The table lists the formation energy, Poisson's ratio and transverse speed of sound of 6 crystals of space group Fddd, which I calculated with PBE in the unnamed plane-wave code.

```
crystal     formation energy (eV/atom)  Poisson's ratio  transverse speed of sound (km/s)
K2Li2GeSe4                     -0.9884             0.32                             1.735
Al2Ru                          -0.6995             0.24                             4.114
K2Au2GeSe4                     -0.6417             0.31                             1.120
ZrSi2                          -0.5672             0.20                             4.483
LiAuTe                         -0.5197             0.41                             0.808
RuB2                           -0.1303             0.25                             4.914
```

At the top of the range in Poisson's ratio is LiAuTe with 0.41, at the bottom ZrSi2 with 0.20. Crystals with a higher transverse speed of sound mostly have a lower Poisson's ratio. An exception to this tendency: K2Li2GeSe4 has a transverse speed of sound of 1.735 km/s, above the 1.120 km/s of K2Au2GeSe4, but its Poisson's ratio (0.32) is higher than that of K2Au2GeSe4 (0.31).